The density of states near the Fermi level, mean nearest-neighbour distance and Fermi velocity of 6 crystals that contain ruthenium were obtained from OFR2 calculations performed with VASP and are collected in the table. The column for the mean atomic mass is given by the formula and does not depend on the calculations.

| crystal | mean atomic mass (u) | DOS within 0.2 eV of the Fermi level (states/eV per atom) | mean nearest-neighbour distance (Å) | mean Fermi velocity (×10⁵ m/s) |
|---|---|---|---|---|
| VRu (CsCl type) | 76 | 1.60 | 2.58 | 3.0 |
| Pt3Ru (Cu3Au type) | 172 | 1.49 | 2.75 | 3.4 |
| PtRu (WC type) | 148 | 1.37 | 2.70 | 3.6 |
| VRu3 (Cu3Au type) | 89 | 1.16 | 2.66 | 4.4 |
| IrRu (WC type) | 147 | 0.89 | 2.66 | 5.5 |
| AlRu (CsCl type) | 64 | 0.78 | 2.58 | 5.7 |

Ranking the crystals by the density of states near the Fermi level yields precisely the opposite order to ranking them by the Fermi velocity. Of all entries, AlRu has the highest Fermi velocity and VRu the lowest, with 5.7 ×10⁵ m/s and 3.0 ×10⁵ m/s respectively.